# Calculated energy above the bulk and work function of single layers that contain sulfur

Listed: energy above the bulk and work function of 10 single layers that contain sulfur. All values were calculated with LDA in SIESTA 5.4.2.

```
crystal,energy above the bulk (J/m²),work function (eV)
Nb2CS2,0.34,5.710
TiSnSe2S2,0.32,5.967
VS2,0.44,5.651
TaNbPdS6,0.32,5.811
NbWS4,0.43,6.085
TaPtSeS3,0.37,5.091
NbMoS4,0.35,6.275
TaMoS4,0.39,6.115
VMoS4,0.37,6.202
TaWS4,0.40,6.161
```

In this set, the work function and the energy above the bulk appear unrelated. Mean work function: 6.197 eV for the 3 crystals that contain molybdenum, 5.782 eV for all others.